### Calculated density and volume per atom for crystals of space group Pnnm

The following table covers 10 crystals of space group Pnnm. It shows their calculated density and volume per atom, obtained with PBEsol in VASP 6.6.1. The mean atomic mass follows from the formula alone. No calculation of the crystal is needed for it.

```
crystal  density (g/cm³)  volume per atom (Å³)  mean atomic mass (u)
IrTe2               10.4                  23.9                 149.1
AgAuSn2             10.0                  22.5                 135.6
CuAgSn2              8.3                  20.5                 102.2
CoSb2                8.6                  19.6                 100.8
PbO2                 9.3                  14.2                  79.7
Ta2C                15.2                  13.6                 124.6
FeS2                 5.1                  13.0                  40.0
Pd2B                10.0                  12.4                  74.5
Rh2B                10.2                  11.7                  72.2
HfMoN2              11.7                  10.7                  75.6
```

For the volume per atom, the two ends of the range are IrTe2 and HfMoN2. IrTe2 sits at the top with 23.9 Å³, and HfMoN2 sits at the bottom with 10.7 Å³. The mean atomic mass and the volume per atom tend to move together. A crystal with a higher mean atomic mass usually has a larger volume per atom as well. HfMoN2 and FeS2 go against this tendency. HfMoN2 has the higher mean atomic mass of the two (75.6 u and 40.0 u), but its volume per atom of 10.7 Å³ is smaller than that of FeS2, which is 13.0 Å³.